Calculated elastic constant C12, Young's modulus and density of crystals of three elements

For this exercise, the elastic constant C12, Young's modulus and density of 16 crystals of three elements were calculated with PBEsol, using the unnamed code, and collected in the table below.

| crystal | C12 (GPa) | Young's modulus (GPa) | density (g/cm³) |
|---|---|---|---|
| Cd6SeS5 (P3m1) | 50.64 | 46.23 | 5.0 |
| TaPt6Mo (P-6m2) | 214.04 | 301.73 | 19.8 |
| TaFeRu2 (Heusler) | 199.54 | 289.51 | 12.8 |
| LaScPb (I4/mmm) | 48.80 | 58.64 | 7.4 |
| Cd5S4O (I-4m2) | 48.41 | 45.86 | 5.2 |
| AlCuIr (P3m1) | 132.55 | 218.74 | 11.7 |
| HfTiSi (P-62m) | 80.37 | 234.78 | 8.4 |
| Fe2CoGe (F-43m) | 197.34 | 230.57 | 9.0 |
| In5As2P3 (I-4m2) | 28.45 | 76.80 | 5.1 |
| ZrWSi (P3m1) | 105.99 | 100.86 | 9.5 |
| TaIr2Mo5 (P-4m2) | 177.47 | 318.74 | 14.1 |
| TiMo3N4 (P-6m2) | 197.85 | 565.08 | 8.4 |
| In2AsP (P3m1) | 44.83 | 72.93 | 5.2 |
| TiTaGe (I4/mmm) | 187.88 | 109.84 | 10.0 |
| LaGa3Rh (I4mm) | 56.77 | 83.47 | 7.8 |
| LiCo2Si (Heusler) | 119.18 | 312.55 | 6.4 |

The highest Young's modulus in the table belonged to TiMo3N4, at 565.08 GPa, while Cd5S4O had the lowest Young's modulus, at 45.86 GPa. On the whole, the elastic constant C12 was higher where the Young's modulus was higher.

One exception was LiCo2Si. Its Young's modulus of 312.55 GPa was higher than the 230.57 GPa of Fe2CoGe, but its elastic constant C12 of 119.18 GPa was lower than the 197.34 GPa of Fe2CoGe. Although their Young's moduli were close (234.78 GPa for HfTiSi, 230.57 GPa for Fe2CoGe), the elastic constants C12 differed clearly: 80.37 GPa against 197.34 GPa. For the 3 entries that contain molybdenum, the mean Young's modulus came to 395.18 GPa, whereas the other entries gave 144.68 GPa.